### Volume per atom and effective electron mass of crystals of space group P2_1/c

Using r2SCAN in the unnamed code, we obtained the volume per atom and effective electron mass of 14 crystals of space group P2_1/c. The table shows them. The mean atomic mass follows directly from the composition. It is not computed.

| crystal | mean atomic mass (u) | volume per atom (Å³) | electron mass (mₑ) |
|---|---|---|---|
| IrSnSe | 129.97 | 20.37 | 2.07 |
| ScTaPb2O6 | 73.63 | 13.35 | 0.36 |
| TaIrO4 | 72.86 | 10.26 | 0.84 |
| FeAsS | 54.28 | 14.22 | 2.45 |
| SnO2 | 50.24 | 13.88 | 0.25 |
| I2O5 | 47.69 | 15.70 | 0.83 |
| GeO2 | 34.88 | 14.07 | 0.41 |
| MgInPO5 | 31.26 | 12.75 | 0.47 |
| Ca2GeO4 | 30.97 | 14.25 | 0.45 |
| K6Si2O7 | 26.85 | 16.95 | 0.49 |
| ScAl2GaO6 | 26.46 | 9.80 | 0.43 |
| TiSiO4 | 23.32 | 9.03 | 1.57 |
| SiO2 | 20.03 | 12.83 | 0.51 |
| Li2SO4 | 15.71 | 11.67 | 0.63 |

- No clear trend connects the volume per atom with the effective electron mass in this set.
- The effective electron mass ranges from 0.25 mₑ for SnO2 to 2.45 mₑ for FeAsS.
- Along SiO2 0.51 mₑ, GeO2 0.41 mₑ, SnO2 0.25 mₑ, the effective electron mass goes down at each step. The series differs in one element, which moves down its group.
- With similar volumes per atom of 14.22 Å³ and 14.25 Å³, FeAsS and Ca2GeO4 still differ in effective electron mass, at 2.45 mₑ and 0.45 mₑ.